**Maximum atomic spin moment and work function for a set of films with (11-20) faces**

Below are the maximum atomic spin moment and work function of 9 films with (11-20) faces. The values come from PBE calculations done in SIESTA, not from measurement.

\begin{tabular}{lrrrr}
\hline
crystal & crystal structure & film & max. spin moment of an atom (μB) & work function (eV) \\
\hline
MnTe(11-20) & NiAs type & 4.2 Å & 4.42 & 4.8 \\
MnCu(11-20) & R-3m & 6.4 Å & 4.17 & 3.7 \\
NaCrSe2(11-20) & R-3m & 3.8 Å & 3.26 & 4.1 \\
FeCo(11-20) & WC type & 5.0 Å & 2.97 & 3.8 \\
FeCoNi(11-20) & P3m1 & 8.0 Å & 2.89 & 4.5 \\
CoNiPd(11-20) & P3m1 & 6.6 Å & 2.04 & 4.3 \\
CoRh(11-20) & R-3m & 7.9 Å & 2.03 & 4.1 \\
CoNiCu(11-20) & P3m1 & 5.0 Å & 1.92 & 4.0 \\
NiCu(11-20) & R-3m & 8.8 Å & 0.51 & 4.3 \\
\hline
\end{tabular}

For these crystals, knowing the work function tells you little about the maximum atomic spin moment. Of all entries, MnTe(11-20) has the largest work function (4.8 eV), while MnCu(11-20) has the smallest (3.7 eV).